Results for crystals that contain gold: elastic constant C12, mean nearest-neighbour distance and maximum zone-centre phonon frequency without LO shift

Below are the elastic constant C12, mean nearest-neighbour distance and maximum zone-centre phonon frequency without LO shift for 17 crystals that contain gold. I obtained every value from PET-OMat-S calculations run in UPET.

```
crystal,structure,C12 (GPa),mean nearest-neighbour distance (Å),"max. phonon at Γ, no LO shift (cm⁻¹)"
AgAuPb6,R-3m,49,3.215,79.4
PrCdAu,P6_3/mmc,76,3.011,139.8
Au5Sb,R32,99,2.949,126.4
Ga2Ag3Au3,P-6m2,96,2.894,154.0
InAuPd2,P4/mmm,104,2.864,170.2
AgAu2Bi,P-6m2,77,2.809,152.7
Au3Pd3Sn2,R-3m,117,2.780,169.9
LiAu2,P6/mmm,113,2.745,168.8
HfAlAu,half-Heusler,101,2.720,245.8
Fe2Co2Au3,I4mm,119,2.608,225.1
Al2In2CoAu,R-3m,45,2.551,334.6
CrAuS2,P-3m1,67,2.524,266.2
Fe2CuAuAs2,P-4m2,229,2.507,252.7
Al3CoAu,P3m1,83,2.485,351.8
ScAuC,P6_3mc,147,2.310,453.8
AuPO2,R-3m,68,2.094,499.7
Mn6AlAuC2,P4/mmm,73,2.087,671.2
```

Among these results, Al2In2CoAu has the lowest elastic constant C12 (45 GPa) and Fe2CuAuAs2 the highest elastic constant C12 (229 GPa). I looked for a trend between elastic constant C12 and mean nearest-neighbour distance but found none that is clear in these data.